The formation energy and Young's modulus of 10 crystals that contain tin were computed with UPET 0.3.1, using PET-OMat-S, and are shown in the following table.

| crystal | structure | formation energy (eV/atom) | Young's modulus (GPa) |
|---|---|---|---|
| NiAu3Sn4 | P2/m | -0.196 | 59.1 |
| Si3Sn | R3m | 0.143 | 101.7 |
| HfPt2SnS8 | C2/m | -0.631 | 66.3 |
| Ru3Sn2 | R-3m | 0.088 | 71.1 |
| CuAuSn2 | Imm2 | -0.118 | 73.3 |
| Ge3Sn2Te4Se | Cm | -0.190 | 41.4 |
| CsSnI2Br | P4/mmm | -1.171 | 20.0 |
| Sn5Bi | R-3m | 0.078 | 25.8 |
| Cd4SnSe5 | I4/mmm | -0.470 | 69.7 |
| Si4Ge6SnPb | C2 | 0.126 | 88.4 |

If one sorts the crystals by formation energy, the Young's modulus mostly increases along with it: a higher formation energy tends to come with a higher Young's modulus. One exception is Sn5Bi. Its formation energy is higher than that of Cd4SnSe5 (0.078 eV/atom against -0.470 eV/atom), and still its Young's modulus, at 25.8 GPa, is lower than that of Cd4SnSe5, at 69.7 GPa.